### Crystals of space group Cmmm: density, volume per atom and formation energy

For 16 crystals of space group Cmmm, the density, volume per atom and formation energy were calculated with PBEsol, using Quantum ESPRESSO 7.5. The results are collected in the table that follows. The column for mean atomic mass stands apart from the others, since it is obtained from the formula alone.

| crystal | density (g/cm³) | volume per atom (Å³) | formation energy (eV/atom) | mean atomic mass (u) |
|---|---|---|---|---|
| TiSnO4 | 5.7 | 11.27 | −2.42 | 38.4 |
| HfNb2Pb3O9 | 9.3 | 13.41 | −2.24 | 75.3 |
| VGaO4 | 5.2 | 9.80 | −2.11 | 30.8 |
| W2MoO9 | 5.6 | 14.90 | −2.08 | 50.6 |
| SrZnH2F2 | 3.7 | 14.34 | −1.52 | 32.2 |
| RuGeO4 | 6.6 | 10.01 | −1.34 | 39.6 |
| V4CN3 | 6.3 | 8.53 | −1.04 | 32.2 |
| InTl2Cl3 | 6.6 | 26.47 | −0.90 | 105.0 |
| TiTa5C6 | 13.1 | 10.79 | −0.75 | 85.4 |
| LaIn2Ni | 7.7 | 23.00 | −0.45 | 106.8 |
| CaAg2Pt3 | 12.4 | 18.74 | −0.31 | 140.2 |
| Ti3NbCo12 | 8.8 | 11.09 | −0.24 | 59.0 |
| NbRu | 10.4 | 15.46 | −0.06 | 97.0 |
| MgIn3 | 6.4 | 23.96 | −0.06 | 92.2 |
| Cu3Rh | 10.2 | 11.98 | 0.04 | 73.4 |
| AgW | 15.2 | 15.97 | 0.64 | 145.9 |

Read row by row, the table suggests that the mean atomic mass mostly follows the volume per atom upward. The trend fails for SrZnH2F2 against TiTa5C6: SrZnH2F2 leads in volume per atom (14.34 Å³ against 10.79 Å³), but its mean atomic mass is lower (32.2 u against 85.4 u). For the 3 members of the table that contain indium, the mean volume per atom comes to 24.48 Å³. The other crystals reach a mean of 12.79 Å³.